### Calculated work function and density of states near the Fermi level of films with (001) faces

The table below lists the work function and density of states near the Fermi level of 10 films with (001) faces, calculated at the MS2 level with GPAW 26.7.0. The geometries used here are those obtained from an earlier relaxation with PBEsol.

| crystal | crystal structure | film | work function (eV) | DOS within 0.2 eV of the Fermi level (states/eV per atom) |
|---|---|---|---|---|
| SiP2(001) | Pa-3 | 8.5 Å | 5.07 | 0.04 |
| Fe(001) | – | 13 Å, Fe at the surface | 3.83 | 0.97 |
| W2Mo3(001) | – | 8 Å, W at the surface | 4.27 | 1.30 |
| GeSb(001) | rock salt | 8.6 Å | 4.43 | 0.49 |
| Nb2Mo3(001) | – | 8 Å, Nb at the surface | 3.91 | 1.07 |
| Ag2Mo3(001) | – | 8 Å, Ag at the surface | 4.50 | 0.95 |
| Nb(001) | bcc | 14.7 Å | 3.70 | 1.11 |
| AlAs(001) | rock salt | 10.5 Å | 4.88 | 0.36 |
| TaC(001) | rock salt | 11.1 Å | 3.58 | 0.31 |
| Al3GaTl(001) | – | 12 Å, Tl at the surface | 3.72 | 0.36 |

At the top of the range for work function is SiP2(001), with 5.07 eV. At the bottom is TaC(001), with 3.58 eV. For this set of crystals, knowing the work function gives little guide to the density of states near the Fermi level.